## Densities of states near the Fermi level calculated for crystals that contain gallium

The densities of states near the Fermi level of 7 crystals that contain gallium, calculated at the PBEsol level with PySCF, are listed in the table. All calculations were carried out on structures previously relaxed with PBE. Mean atomic masses were obtained from the formulae rather than from the calculations.

```
crystal   structure  mean atomic mass (u)  DOS within 0.2 eV of the Fermi level (states/eV per atom)
LuGaGe        P-6m2                105.77                                                       0.29
NdGaGe        P-6m2                 95.53                                                       5.41
GaInSbAs       P3m1                 95.31                                                       0.13
GaInSbP        P3m1                 84.32                                                       0.17
GaInAsN        P3m1                 68.37                                                       0.12
Mn3GaP        Pm-3m                 53.10                                                       0.69
Mn3GaN        Pm-3m                 49.71                                                       0.75
```

- The highest density of states near the Fermi level is found for NdGaGe (5.41 states/eV per atom), the lowest for GaInAsN (0.12 states/eV per atom).
- Within this table, the density of states near the Fermi level shows no systematic dependence on the mean atomic mass.
- The 3 crystals that contain indium show a mean density of states near the Fermi level of 0.14 states/eV per atom, compared with 1.78 states/eV per atom for the remaining ones.
- A close match in mean atomic mass between NdGaGe (95.53 u) and GaInSbAs (95.31 u) is not reflected in the density of states near the Fermi level, which amounts to 5.41 states/eV per atom and 0.13 states/eV per atom, respectively.